Density of states near the Fermi level and maximum atomic spin moment of films that contain boron

What follows is a table of density of states near the Fermi level and maximum atomic spin moment for 9 films that contain boron, computed with r2SCAN in VASP. The structures were not relaxed with the same method. That step had been done with PBEsol beforehand.

| crystal | crystal structure | film | DOS within 0.2 eV of the Fermi level (states/eV per atom) | max. spin moment of an atom (μB) |
|---|---|---|---|---|
| FeNiB(110) | Fmmm | 3.6 Å | 0.66 | 2.916 |
| FeB4(010) | Pnnm | 7.9 Å | 0.30 | 1.106 |
| Mn2B(100) | I4/mcm | 5.0 Å | 0.47 | 3.448 |
| FeNiB2(010) | Pmc2_1 | 7.8 Å | 0.31 | 1.891 |
| FeB(001) | Cmcm | 7.4 Å | 0.51 | 2.101 |
| CrB2(10-11) | P6/mmm | 5.8 Å | 0.41 | 1.274 |
| MnB(001) | Pnma | 4.1 Å | 0.58 | 3.449 |
| Fe4B3(001) | C2/c | 7.4 Å | 0.51 | 2.715 |
| AlFe2B2(100) | Cmmm | 5.8 Å | 0.54 | 2.048 |

The density of states near the Fermi level ranges from 0.30 states/eV per atom for FeB4(010) up to 0.66 states/eV per atom for FeNiB(110). There is a tendency for a larger maximum atomic spin moment to go with a higher density of states near the Fermi level. It is a tendency, not a strict rule. An example that does not fit is Mn2B(100), whose maximum atomic spin moment of 3.448 μB is larger than the 2.048 μB of AlFe2B2(100), while its density of states near the Fermi level, at 0.47 states/eV per atom, is lower than the 0.54 states/eV per atom of AlFe2B2(100).